Computed band gaps for crystals of space group C2/m

For 9 crystals of space group C2/m, the band gaps were calculated with revTPSS in VASP and are given in the table. All crystal structures had previously been relaxed using PBEsol. The mean atomic mass is given by the composition and needs no calculation.

```
crystal,band gap (eV),mean atomic mass (u)
W3MoSi8,0.0,73
In2Au3Sb,0.0,157
Cd3Os4Si3,0.0,118
Sc2Ti2Se7,0.3,67
Sc3Al2N5,0.4,26
Sc2Ti2S7,0.7,37
SiGeO4,3.2,27
HfSi3O8,3.6,33
Sc2Ti2O7,3.8,27
```

A larger band gap mostly goes with a lower mean atomic mass in this table. Compared with Sc3Al2N5, HfSi3O8 goes against the tendency. Its band gap is larger (3.6 eV against 0.4 eV), but its mean atomic mass is higher (33 u against 26 u).